# Table of net spin moment per atom and formation energy for crystals that contain strontium

Below you find the net spin moment per atom and formation energy of 19 crystals that contain strontium. None of these values were measured. They were calculated with PBE in VASP 6.6.1. The mean atomic mass was not computed by the program. It is simply worked out from the formula.

| crystal | structure | net moment per atom (μB) | formation energy (eV/atom) | mean atomic mass (u) |
|---|---|---|---|---|
| Sr3NiBi3 | Cmce | 0.00 | -0.61 | 135 |
| Sr2Mn2Pb | Pbam | 0.00 | 0.24 | 98 |
| SrCa2Cr6Ge6 | Immm | 0.00 | -0.19 | 61 |
| SrMn2Sn2 | Cmcm | 0.00 | 0.02 | 87 |
| SrFePd3C | Pnma | 0.00 | -0.01 | 79 |
| Sr3Ga4Co4 | I-43m | 0.15 | -0.25 | 71 |
| Sr2NbVO6 | P4/mmm | 0.18 | -2.84 | 42 |
| Sr2HfFeO6 | Fm-3m | 0.20 | -2.66 | 51 |
| SrNiSi2O6 | C2/c | 0.20 | -2.45 | 30 |
| SrLa3Co4P4 | P4mm | 0.22 | -0.93 | 72 |
| Sr2Co4Sb3As | Amm2 | 0.32 | -0.42 | 85 |
| Sr2Mn3In4Pb | P-4m2 | 0.41 | 0.04 | 101 |
| Sr2Zn4CrGe | Cmcm | 0.47 | -0.14 | 70 |
| BaSr2CdFe2O6 | Cm | 0.53 | -1.86 | 53 |
| Sr2Cd5Co5 | P-6m2 | 0.56 | 0.13 | 86 |
| Sr2MnFeO6 | P4/mmm | 0.67 | -2.12 | 38 |
| SrCaMn2Bi4 | P4mm | 0.99 | -0.26 | 134 |
| SrFe4PbO6 | Cmmm | 1.02 | -1.24 | 51 |
| SrMn4Zn2Cu5 | P4/mbm | 1.19 | 0.15 | 63 |

Sr3NiBi3 and SrCaMn2Bi4 make an instructive pair. The mean atomic mass is 135 u for Sr3NiBi3 and 134 u for SrCaMn2Bi4. The net spin moment per atom, however, is 0.00 μB for Sr3NiBi3 and 0.99 μB for SrCaMn2Bi4. Next, compare the mean atomic mass with the net spin moment per atom. In this table, the two show no clear relation.